The following 16 crystals of space group P3m1 are listed with their minimum direct gaps, as calculated in GPAW 26.7.0 with r2SCAN. The crystal structures were relaxed beforehand with PBE+D3(BJ). The column of mean atomic mass follows directly from each formula.

```
crystal,minimum direct gap (eV),mean atomic mass (u)
Mo2Te2SeS,1.136,93
Ga4TeSeS2,0.470,69
Sn3Se5S,1.093,87
Mo2TeSe2S,1.522,85
Mo2TeSeS2,0.535,77
Hf5Se8S2,1.475,106
In4TeSeS2,0.396,91
WMoTe2Se2,1.256,115
TiSnS4,0.816,49
ScGaS3,1.718,42
W2Te3Se,1.036,138
Mo2Se3S,1.277,77
W3MoTe2Se6,1.220,115
Al4TeSeS2,1.630,47
W2SeS3,1.554,90
WMoSe2S2,1.535,84
```

Sorting by minimum direct gap gives no clear pattern in mean atomic mass. The series Al4TeSeS2 1.630 eV, Ga4TeSeS2 0.470 eV, In4TeSeS2 0.396 eV replaces one element by the next below it in its group. The minimum direct gap falls at each step. ScGaS3 has the largest minimum direct gap in the table (1.718 eV), In4TeSeS2 the smallest (0.396 eV).